Defect formation energy, maximum shift of a host atom and maximum gap near the Fermi level for a set of point defects in crystals that contain molybdenum

Table 1 lists the defect formation energy, maximum shift of a host atom and maximum gap near the Fermi level of 12 point defects in crystals that contain molybdenum, calculated at the r2SCAN+D3(BJ) level with VASP 6.6.1.

```
crystal     crystal structure                                                      defect  defect formation energy (eV)  max. shift of a host atom (Å)  max. gap near the Fermi level (eV)
Mo2TeSe2S                P3m1                            F interstitial, cell of 25 atoms                         −0.34                           0.33                                0.31
Mo2Se3S                  P3m1                          Se-on-S antisite, cell of 24 atoms                          0.40                           0.03                                0.90
W2Mo2Se3S5               P3m1            Se-on-S antisite (site 3 of 5), cell of 36 atoms                          0.51                           0.05                                0.88
Mo4Te3S5                   Cm            Te-on-S antisite (site 5 of 5), cell of 24 atoms                          1.13                           0.15                                0.82
Mo2TeSeS2                P3m1            Te-on-S antisite (site 2 of 2), cell of 24 atoms                          1.23                           0.08                                0.52
W3MoSe7S                 P3m1                  Se vacancy (site 2 of 7), cell of 35 atoms                          3.19                           0.10                                0.63
Mo2SeS3                  Pmm2                   S vacancy (site 2 of 3), cell of 23 atoms                          3.30                           0.05                                0.32
WMoTeSe3                 P3m1                  Se vacancy (site 6 of 6), cell of 35 atoms                          3.35                           0.14                                0.31
Mo4Se5S3                 P3m1                   S vacancy (site 3 of 3), cell of 35 atoms                          3.55                           0.12                                0.29
Mo4Te3SeS4                 Cm  Te-on-Mo antisite (next to 4 S and 2 Te), cell of 24 atoms                          5.17                           0.39                                0.24
W2Mo2Se7S                  Pm                 Mo vacancy (next to 6 Se), cell of 23 atoms                          5.22                           0.47                                0.20
WMoS4                   P-6m2                          S-on-Mo antisite, cell of 24 atoms                          6.36                           0.06                                0.40
```

Of all entries, the Mo vacancy in W2Mo2Se7S has the largest maximum shift of a host atom (0.47 Å) and the Se-on-S antisite in Mo2Se3S the smallest (0.03 Å). Crystals with a larger maximum gap near the Fermi level tend to have a smaller maximum shift of a host atom. For the Te-on-S antisite in Mo4Te3S5 and the S vacancy in Mo2SeS3, the trend does not hold: the maximum gap near the Fermi level is 0.82 eV for the Te-on-S antisite in Mo4Te3S5 and 0.32 eV for the S vacancy in Mo2SeS3, whereas the maximum shift of a host atom is 0.15 Å and 0.05 Å, respectively, so the maximum shift of a host atom of the Te-on-S antisite in Mo4Te3S5 is larger. A further exception is the Se vacancy in W3MoSe7S compared with the S-on-Mo antisite in WMoS4: its maximum gap near the Fermi level is larger (0.63 eV against 0.40 eV), yet its maximum shift of a host atom is larger (0.10 Å against 0.06 Å). All defects considered are neutral. Their energies are given for atoms exchanged with the pure elements.